# Formation energy and degree of spin polarisation near the Fermi level for a set of crystals of two elements

Listed are 8 crystals of two elements together with their formation energy and degree of spin polarisation near the Fermi level. The values were calculated in SIESTA with LDA.

```
crystal	formation energy (eV/atom)	degree of spin polarisation (%)
CoPb (CsCl type)	0.64	47.8
CrSb2 (Pnnm)	0.18	92.7
NiPd (R-3m)	0.09	74.2
Co5Rh (C2/m)	0.07	15.0
MnNi3 (P-6m2)	0.02	19.2
FeNi4 (Immm)	-0.03	67.6
YFe5 (P6/mmm)	-0.07	2.1
VTe2 (CdI2 type)	-0.28	0.3
```

With 92.7 %, CrSb2 shows the highest degree of spin polarisation near the Fermi level of the set, while VTe2, with 0.3 %, shows the lowest. A tendency can be seen for the degree of spin polarisation near the Fermi level to be higher in those crystals whose formation energy is higher. The tendency does not hold for CoPb and NiPd. With a formation energy of 0.64 eV/atom, CoPb exceeds NiPd (0.09 eV/atom) in this respect, but its degree of spin polarisation near the Fermi level of 47.8 % is lower than that of NiPd, which is 74.2 %.